The following table gives the mean nearest-neighbour distance, density and formation energy of 10 crystals of space group R3m, as calculated in GPAW 26.7.0 with r2SCAN+D3(BJ). Unlike the other columns, the mean atomic mass comes from the formula alone, not from the calculations.

| crystal | mean atomic mass (u) | mean nearest-neighbour distance (Å) | density (g/cm³) | formation energy (eV/atom) |
|---|---|---|---|---|
| AlGaSbAs | 73.3 | 2.50 | 4.8 | -0.3589 |
| NbS2 | 52.3 | 2.47 | 4.5 | -1.2924 |
| NaGaTeSe | 74.8 | 2.73 | 4.1 | -0.1650 |
| PdPtTeS | 115.3 | 2.47 | 9.7 | -0.2978 |
| SiP | 29.5 | 2.26 | 2.4 | -0.1683 |
| BiSbSe3 | 113.5 | 2.86 | 6.7 | -0.3479 |
| Cd2AsCl | 83.8 | 2.60 | 4.8 | -0.4785 |
| SnP | 74.8 | 2.53 | 4.7 | 0.0153 |
| GaSe | 74.3 | 2.44 | 5.0 | -0.6885 |
| GaS | 50.9 | 2.34 | 3.9 | -0.8363 |

- The mean atomic mass and the mean nearest-neighbour distance mostly move in the same direction. A crystal with a higher mean atomic mass usually also has a larger mean nearest-neighbour distance.
- Compare PdPtTeS and NaGaTeSe: the mean atomic mass is higher for PdPtTeS (115.3 u as opposed to 74.8 u), yet the mean nearest-neighbour distance of PdPtTeS is smaller, at 2.47 Å against 2.73 Å.
- The largest mean nearest-neighbour distance in the table belongs to BiSbSe3 (2.86 Å), and the smallest belongs to SiP (2.26 Å).